The table lists the effective hole mass and band gap of 9 crystals that contain yttrium, which we calculate with r2SCAN in VASP. All crystal structures are relaxed beforehand with PBEsol. We take the mean atomic mass from the formula, so it does not depend on the calculations.

```
crystal          hole mass (mₑ)  mean atomic mass (u)  band gap (eV)
YNbO4 (P2_1/c)              3.6                 40.97            2.6
Y2TiGeO6 (R32)              2.3                 39.43            0.8
YNbO4 (P-4m2)               1.4                 40.97            2.1
YTaO4 (P-4m2)               1.3                 55.64            2.8
LaLu2YO6 (Pm)               1.1                 67.38            4.3
YGaN2 (R-3m)                0.7                 46.66            2.0
CsYCdSe3 (Cmcm)             0.5                 95.19            2.7
Y2Sc3N5 (C2/m)              0.4                 38.27            0.4
YScN2 (P2/m)                0.4                 40.47            0.4
```

Although the mean atomic mass of YNbO4 (P-4m2) (40.97 u) is close to that of YScN2 (40.47 u), the two differ clearly in band gap, with 2.1 eV and 0.4 eV. A higher mean atomic mass largely goes together with a larger band gap, though not for every pair of crystals. The tendency does not hold for YGaN2 and YNbO4 (P2_1/c). With a mean atomic mass of 46.66 u, YGaN2 exceeds YNbO4 (P2_1/c) (40.97 u) in this respect, but its band gap of 2.0 eV is smaller than that of YNbO4 (P2_1/c), which is 2.6 eV. Separating the 3 crystals that contain nitrogen from the rest gives mean values of band gap of 0.9 eV and 2.5 eV, respectively. The results do not reveal which of these crystals can be produced. Several of them remain purely theoretical.